We calculate the electron affinity and minimum direct gap of 9 films with (110) faces with RPBE, using GPAW, and collect the results in the table below. A relaxation with PBE provides the crystal structures used here.

```
crystal       crystal structure                     film  electron affinity (eV)  minimum direct gap (eV)
NaAgO(110)         half-Heusler                    8.1 Å                     3.2                     0.15
HgSe(110)           zinc blende                   11.1 Å                     4.8                     0.40
ZrSnSe4(110)               Imma                   10.9 Å                     5.1                     0.60
SnPbTe2(110)             P4/mmm                   13.0 Å                     3.4                     0.76
SiSn(110)           zinc blende          8.6 Å, H-capped                     3.2                     1.40
MgO(110)                      –  10 Å, Mg at the surface                     2.4                     2.11
ZnS(110)            zinc blende                    3.8 Å                     2.9                     3.15
CsKF2(110)               P4/mmm                    5.8 Å                     0.9                     4.13
BeS(110)            zinc blende                    5.2 Å                     2.3                     4.22
```

The largest minimum direct gap belongs to BeS(110), with 4.22 eV. At the other end, the minimum direct gap of NaAgO(110) is smallest, with 0.15 eV. The minimum direct gap and the electron affinity run in opposite directions, with a larger minimum direct gap generally going with a smaller electron affinity. ZrSnSe4(110) departs from this trend: its minimum direct gap is larger than that of NaAgO(110) (0.60 eV against 0.15 eV), yet its electron affinity is larger (5.1 eV against 3.2 eV).